**Calculated maximum gap near the Fermi level, maximum atomic spin moment and substitution energy of copper-doped crystals**

Each row gives the calculated maximum gap near the Fermi level, maximum atomic spin moment and substitution energy of one of 16 copper-doped crystals (r2SCAN, VASP).

| crystal | crystal structure | defect | max. gap near the Fermi level (eV) | max. spin moment of an atom (μB) | substitution energy (eV) |
|---|---|---|---|---|---|
| BaNiO2 | Cmcm | Cu-doped, cell of 32 atoms | 0.40 | 0.53 | 0.8 |
| Ti2MnNiO6 | R3 | Cu-doped, cell of 40 atoms | 1.04 | 4.38 | 1.3 |
| ZnAg2SiS4 | Pc | Cu-doped, cell of 32 atoms | 1.99 | 0.28 | 1.6 |
| ZnO | rock salt | Cu-doped, cell of 32 atoms | 0.83 | 0.64 | 2.0 |
| MgZn4O5 | I4/mmm | Cu-doped, cell of 50 atoms | 0.66 | 0.64 | 2.1 |
| TiZnO3 | R3c | Cu-doped, cell of 40 atoms | 1.41 | 0.66 | 2.1 |
| ZnGeO3 | R3c | Cu-doped, cell of 40 atoms | 1.06 | 0.66 | 2.5 |
| Mg2Zn5O7 | R3m | Cu-doped, cell of 42 atoms | 0.41 | 0.67 | 2.6 |
| Ti2Pt2SiGe | P-4m2 | Cu-doped, cell of 24 atoms | 0.97 | 0.16 | 2.9 |
| MgBe3O4 | I-42m | Cu-doped, cell of 64 atoms | 4.45 | 0.67 | 4.9 |
| Mg2ZnO3 | P-3m1 | Cu-doped, cell of 48 atoms | 1.79 | 0.60 | 5.0 |
| MgTi2O5 | Cmcm | Cu-doped, cell of 48 atoms | 1.24 | 0.68 | 5.3 |
| MgTa2O6 | P4_2/mnm | Cu-doped, cell of 36 atoms | 1.48 | 0.70 | 5.4 |
| GeO2 | Pbcn | Cu-doped, cell of 24 atoms | 1.99 | 0.64 | 5.5 |
| BN | wurtzite | Cu-doped, cell of 48 atoms | 4.72 | 0.75 | 8.2 |
| HfSiO4 | I4_1/amd | Cu-doped, cell of 48 atoms | 4.76 | 0.99 | 14.0 |

Broadly, maximum gap near the Fermi level and substitution energy rise together, so a larger maximum gap near the Fermi level usually means a higher substitution energy. Compare Cu-doped ZnAg2SiS4 and Cu-doped Ti2Pt2SiGe: the maximum gap near the Fermi level is 1.99 eV against 0.97 eV, so larger for Cu-doped ZnAg2SiS4, but the substitution energy of Cu-doped ZnAg2SiS4, 1.6 eV, is lower than the 2.9 eV of Cu-doped Ti2Pt2SiGe. The maximum gap near the Fermi level hardly separates Cu-doped BN (4.72 eV) from Cu-doped HfSiO4 (4.76 eV), but the substitution energy does: 8.2 eV against 14.0 eV.

Defects are neutral, and the pure elements serve as the source and sink of atoms.